## A comparison of elastic constant C33 and bulk modulus for crystals of four elements

For this report, the elastic constant C33 and bulk modulus of 14 crystals of four elements were calculated with r2SCAN using the unnamed code, and the results are collected in the following table.

```
crystal,structure,C33 (GPa),bulk modulus (GPa)
GaInCdTe4,I-4,42,28.1
ZnCu2SiSe4,I-4,98,71.3
Al3GaIn2As6,P3m1,147,67.9
Al3NiPtRh,P4mm,231,197.0
HfTa2SiC4,P3m1,268,191.1
Ca2ZrTiO6,P4/mmm,355,179.9
YScInN3,P3m1,359,186.2
CaHf2PbO6,P4/mmm,362,176.9
Nb4Ru2CN,P-3m1,457,255.1
KNaTa2O6,P4/mmm,472,210.7
ZrTiVN3,P3m1,477,283.2
AlGaAg2O4,R-3m,479,167.3
Hf2NbC2N,P3m1,499,269.6
Hf2TaC2N,P-3m1,522,282.6
```

At 522 GPa, the elastic constant C33 of Hf2TaC2N is the highest in the table, whereas GaInCdTe4 has the lowest elastic constant C33, with 42 GPa. In most cases, the crystals with a higher bulk modulus are also the ones whose elastic constant C33 is higher, so the two properties tend to rise together. Al3NiPtRh does not follow this trend, however: its bulk modulus is higher than that of AlGaAg2O4 (197.0 GPa against 167.3 GPa), yet its elastic constant C33, 231 GPa, is lower than the 479 GPa of AlGaAg2O4. Among the 3 crystals that contain indium, the elastic constant C33 averages 183 GPa, whereas the other crystals average 384 GPa.